Linear thermal expansion coefficient at 300 K, Poisson's ratio and bulk modulus in a set of crystals of space group R-3m

The table below lists the linear thermal expansion coefficient at 300 K, Poisson's ratio and bulk modulus of 10 crystals of space group R-3m, all calculated with PBEsol in VASP 6.6.1.

\begin{tabular}{lrrr}
\hline
crystal & linear thermal expansion at 300 K (×10⁻⁶/K) & Poisson's ratio & bulk modulus (GPa) \\
\hline
YHf2B6 & 5 & 0.13 & 232.12 \\
Al4C3 & 6 & 0.22 & 165.51 \\
Ta2NbB6 & 6 & 0.21 & 314.09 \\
YMg2B6 & 7 & 0.18 & 157.95 \\
Bi4S3 & 15 & 0.31 & 42.62 \\
RbScSe2 & 16 & 0.25 & 43.21 \\
LiCoSe2 & 17 & 0.28 & 63.29 \\
NaTiS2 & 17 & 0.24 & 67.74 \\
Ca2AsI & 20 & 0.24 & 33.87 \\
K3Cu3As2 & 31 & 0.29 & 27.96 \\
\hline
\end{tabular}

Crystals with a higher bulk modulus mostly have a lower Poisson's ratio. LiCoSe2 and Ca2AsI go against this. Although LiCoSe2 has the higher bulk modulus of the two, 63.29 GPa against 33.87 GPa, its Poisson's ratio is higher, 0.28 against 0.24. Taking only the 3 crystals that contain boron, we get a mean Poisson's ratio of 0.17. The other crystals give 0.26.